# Log entry: density of states near the Fermi level and mean nearest-neighbour distance of crystals of three elements

The table holds 9 crystals of three elements with their density of states near the Fermi level and mean nearest-neighbour distance, all calculated with r2SCAN-L using VASP.

| crystal | DOS within 0.2 eV of the Fermi level (states/eV per atom) | mean nearest-neighbour distance (Å) |
|---|---|---|
| Zr2TiSi2 (P4/mbm) | 0.983 | 2.594 |
| B5As4N (R3m) | 0.029 | 1.927 |
| SrSnSe3 (cubic perovskite) | 0.521 | 2.862 |
| TiNb2Si2 (P4/mbm) | 0.273 | 2.514 |
| Al4Ni3Ag (Cmmm) | 0.325 | 2.536 |
| TaVGe (I4/mmm) | 0.832 | 2.568 |
| CaCu2Sn2 (I4/mmm) | 0.347 | 2.760 |
| TiTa2Si2 (P4/mbm) | 0.269 | 2.506 |
| NiPdSi2 (Pmc2_1) | 0.262 | 2.340 |

Crystals with a larger mean nearest-neighbour distance mostly have a higher density of states near the Fermi level as well, though not in every case. I note SrSnSe3 as an exception. Against Zr2TiSi2, it has the larger mean nearest-neighbour distance (2.862 Å against 2.594 Å), while its density of states near the Fermi level is lower (0.521 states/eV per atom against 0.983 states/eV per atom).

Similar mean nearest-neighbour distance, different density of states near the Fermi level: Al4Ni3Ag has 2.536 Å and 0.325 states/eV per atom, TaVGe has 2.568 Å and 0.832 states/eV per atom. SrSnSe3 has the largest mean nearest-neighbour distance in the table (2.862 Å), and B5As4N has the smallest mean nearest-neighbour distance (1.927 Å).